## Crystals that contain neodymium: mean nearest-neighbour distance and net spin moment per atom

For 10 crystals that contain neodymium, we calculated the mean nearest-neighbour distance and net spin moment per atom with PBEsol as implemented in VASP 6.6.1. The column for mean atomic mass is derived from the formula, not from the calculations.

| crystal | structure | mean nearest-neighbour distance (Å) | mean atomic mass (u) | net moment per atom (μB) |
|---|---|---|---|---|
| NdCd | CsCl type | 3.295 | 128.3 | 1.9 |
| NdIO | P4/nmm | 2.658 | 95.7 | 1.0 |
| NdBrO | P4/nmm | 2.594 | 80.0 | 1.0 |
| NaNdSO | P4/nmm | 2.504 | 53.8 | 0.8 |
| Nd2Zr2O7 | Fd-3m | 2.143 | 53.0 | 0.5 |
| NdRh3B | Pm-3m | 2.265 | 92.8 | 0.5 |
| LaNd3Zr4O14 | R-3m | 2.144 | 52.8 | 0.4 |
| Ba2NdSbO6 | R-3 | 2.191 | 63.7 | 0.3 |
| NdMo6S8 | R-3 | 2.423 | 65.1 | 0.2 |
| NdBrO | Cmme | 2.599 | 80.0 | 0.0 |

On the whole, the mean nearest-neighbour distance and the mean atomic mass rise together, with a larger mean nearest-neighbour distance mostly matching a higher mean atomic mass. A departure from this pattern appears for NaNdSO and NdRh3B. The mean nearest-neighbour distance is larger for NaNdSO (2.504 Å) than for NdRh3B (2.265 Å), yet the mean atomic mass is lower for NaNdSO (53.8 u) than for NdRh3B (92.8 u).